## Debye temperature, minimum optical phonon frequency, formation energy and density of crystals that contain aluminium

For 16 crystals that contain aluminium we have calculated the Debye temperature, minimum optical phonon frequency, formation energy and density with MACE-MPA-0+D3(BJ), and the runs were done in MACE. The results are tabulated below.

```
crystal      structure  elastic Debye temperature (K)  min. optical phonon at Γ (cm⁻¹)  formation energy (eV/atom)  density (g/cm³)
AlTlSb2          P-4m2                          174.1                               44                        0.06              6.1
Al3In3Sb5As       Pmm2                          218.7                               35                       -0.09              5.0
Al2Ga6P7N           Pm                          411.0                               81                       -0.42              3.9
Al5InP6           P3m1                          446.1                               47                       -0.49              2.9
Y2AlGaIn2N6         Pm                          480.3                               62                       -0.73              6.8
Al2AsCNO          R-3m                          605.1                              -74                       -0.76              4.1
Y2Al2InN5          R3m                          540.4                               69                       -1.07              6.0
Y2AlInN4           R3m                          543.8                               84                       -1.10              6.2
ZnAl6SiN8           Pm                          826.7                              126                       -1.36              3.6
Sc3Al4GaN8          Cm                          626.8                              111                       -1.46              3.7
Y2Sc3AlN6           Cm                          710.0                              127                       -1.79              4.9
AlGaCu2O4        P-3m1                          516.9                               60                       -1.85              5.6
ZnAlInO4          Imma                          537.1                               98                       -2.21              5.7
YAl2Cu3O6         C2/m                          511.7                               45                       -2.25              5.1
YAlO3              R32                          600.9                              129                       -3.33              4.7
LaScAl2O6           R3                          683.5                              154                       -3.49              5.3
```

The highest Debye temperature in the table belongs to ZnAl6SiN8 (826.7 K), and the lowest to AlTlSb2 (174.1 K). By and large, the Debye temperature rises with the minimum optical phonon frequency. Crystals whose minimum optical phonon frequency is higher tend to have a Debye temperature that is higher. Al2Ga6P7N goes against this: its minimum optical phonon frequency is higher than that of Al2AsCNO (81 cm⁻¹ against -74 cm⁻¹), yet its Debye temperature is lower (411.0 K against 605.1 K). Taking only the 3 crystals that contain scandium gives a mean Debye temperature of 673.4 K. The rest of the table gives 493.3 K. Phonon frequencies listed as negative are imaginary frequencies written in the usual way, and they show that this form of the structure is not stable.